This entry gives the calculated density of states near the Fermi level and lattice parameter b for 7 crystals of space group P2/m, obtained with PBE+D3(BJ) in VASP.

| crystal | DOS within 0.2 eV of the Fermi level (states/eV per atom) | b (Å) |
|---|---|---|
| ZrPtTe2Se2 | 0.3 | 3.80 |
| HfSnSe4 | 0.2 | 3.76 |
| TaInSe4 | 0.2 | 3.65 |
| TaSnSe4 | 0.4 | 3.63 |
| NbSnSe4 | 0.5 | 3.62 |
| VSnSe4 | 0.6 | 3.56 |
| NbPtSe2S2 | 0.6 | 3.54 |

The density of states near the Fermi level drops steadily along VSnSe4 0.6 states/eV per atom, NbSnSe4 0.5 states/eV per atom, TaSnSe4 0.4 states/eV per atom, where a single element descends its group. The lattice parameter b and the density of states near the Fermi level mostly run in opposite directions: a larger lattice parameter b usually comes with a lower density of states near the Fermi level. ZrPtTe2Se2 runs against this trend. Its lattice parameter b is larger than that of TaInSe4 (3.80 Å against 3.65 Å), yet its density of states near the Fermi level is higher (0.3 states/eV per atom against 0.2 states/eV per atom).